Using UPET 0.3.1 at the PET-OMAD-S level, I obtained the lattice parameter c, volume per atom and minimum optical phonon frequency of 17 crystals of the WC type, as listed below.

```
crystal   c (Å)  volume per atom (Å³)  min. optical phonon at Γ (cm⁻¹)
VN       2.6212                   8.3                              578
MoN      2.8275                   9.9                              483
MoC      2.8063                  10.2                              580
NbN      2.8592                  10.7                              506
CuIr     4.2520                  13.0                              115
LiPt     4.2036                  13.4                              223
LiPd     4.1417                  13.5                              189
MoP      3.2016                  14.1                              395
WP       3.1954                  14.2                              396
TiS      3.1841                  14.3                              361
WSi      3.5497                  14.6                              350
ZnAl     4.5807                  15.6                              117
ZnHg     4.0937                  18.8                               77
MoSb     3.6255                  19.1                              237
ZrSe     3.6051                  19.4                              236
ZrTe     3.8575                  23.4                              209
AlSn     3.2091                  24.3                              120
```

Crystals with a higher minimum optical phonon frequency mostly have a smaller lattice parameter c. I note an exception in LiPt and AlSn: LiPt has the higher minimum optical phonon frequency (223 cm⁻¹, against 120 cm⁻¹ for AlSn), while its lattice parameter c of 4.2036 Å is larger than the 3.2091 Å of AlSn. I find the largest lattice parameter c for ZnAl (4.5807 Å) and the smallest for VN (2.6212 Å). The mean lattice parameter c is 2.7693 Å among the 3 crystals that contain nitrogen and 3.6790 Å among the others.